Listed here are 6 films that contain tin together with their surface energy and band gap, as calculated in VASP 6.6.1 at the r2SCAN level.

\begin{tabular}{lrrrr}
\hline
crystal & crystal structure & film & surface energy (J/m²) & band gap (eV) \\
\hline
LiCdPtSn(110) & F-43m & 4.6 Å & 0.7 & 0.00 \\
Ag3Sn(0001) & P6\_3/mmc & 9.5 Å & 0.7 & 0.00 \\
CuAg2Sn(010) & P2\_1/m & 6.8 Å & 0.8 & 0.00 \\
SnPbSe2(11-20) & R-3m & 17.3 Å & 0.3 & 0.78 \\
SnS2(001) & Fd-3m & 7.8 Å & 0.4 & 1.36 \\
SnSiO4(110) & C222\_1 & 10.2 Å & 0.6 & 3.19 \\
\hline
\end{tabular}

The surface energy and the band gap tend to move in opposite directions across the table. SnSiO4(110) and SnPbSe2(11-20) run against this trend. The band gap of SnSiO4(110) is larger (3.19 eV versus 0.78 eV), while its surface energy is higher (0.6 J/m² versus 0.3 J/m²). The surface energy ranges from 0.3 J/m² for SnPbSe2(11-20) to 0.8 J/m² for CuAg2Sn(010).